# Calculated maximum atomic spin moment and change in volume per atom for point defects in crystals that contain magnesium

The values below were calculated, not measured. They cover maximum atomic spin moment and change in volume per atom for 20 point defects in crystals that contain magnesium and were obtained with PBE in VASP.

```
crystal     crystal structure                      defect  max. spin moment of an atom (μB)  change in volume (%)
NaMgBO3                  C2/c                    16.7% Ge                              0.31                   5.2
MgAs2H4O8                 P-1  Si-doped, cell of 30 atoms                              0.26                   2.4
MgZnSi2N4                P2_1                     12.5% C                              0.32                   2.2
Mg2SiGeN4                  Pc  Ga-doped, cell of 32 atoms                              0.13                   2.1
Mg2Al3GaO8               C2/m  Na-doped, cell of 28 atoms                              0.19                   1.7
Ba2MgReO6               Fm-3m                     16.7% N                              0.00                   1.3
MgTe              zinc blende                     3.7% Sb                              0.22                   1.1
MgZn2O3                  P3m1                     8.33% N                              0.45                   0.8
Mg2SnS4                  Pnma  Au-doped, cell of 28 atoms                              0.29                   0.8
Mg5ZnO6                  P2/m                     8.33% N                              0.39                   0.7
MgZn4O5                   R3m  Mn-doped, cell of 30 atoms                              4.28                   0.5
MgCdC2O6                  R-3   B-doped, cell of 40 atoms                              0.19                   0.4
MgZnGe2O6                  R3                    12.5% Ga                              0.08                   0.3
Mg2NbAlO6                  R3  Cu-doped, cell of 40 atoms                              0.60                   0.1
Mg3FeB8                  Cmmm  Zn-doped, cell of 24 atoms                              1.74                  -0.1
MgNi2O4                I4_1/a  Ga-doped, cell of 28 atoms                              0.88                  -0.2
MgZn2CdO4                  Pm                      25% Cu                              0.57                  -0.3
MgZnCdO3                 P3m1  Li-doped, cell of 24 atoms                              0.11                  -0.4
MgIn4CdS8               F-43m                    12.5% Zn                              0.09                  -1.6
MgZn2Cd2O5                R3m  Cu-doped, cell of 30 atoms                              0.55                  -2.5
```

Across these crystals, the maximum atomic spin moment showed no clear dependence on the change in volume per atom. The maximum atomic spin moment ranged from 0.00 μB for Ba2MgReO6 with 16.7% N to 4.28 μB for Mn-doped MgZn4O5.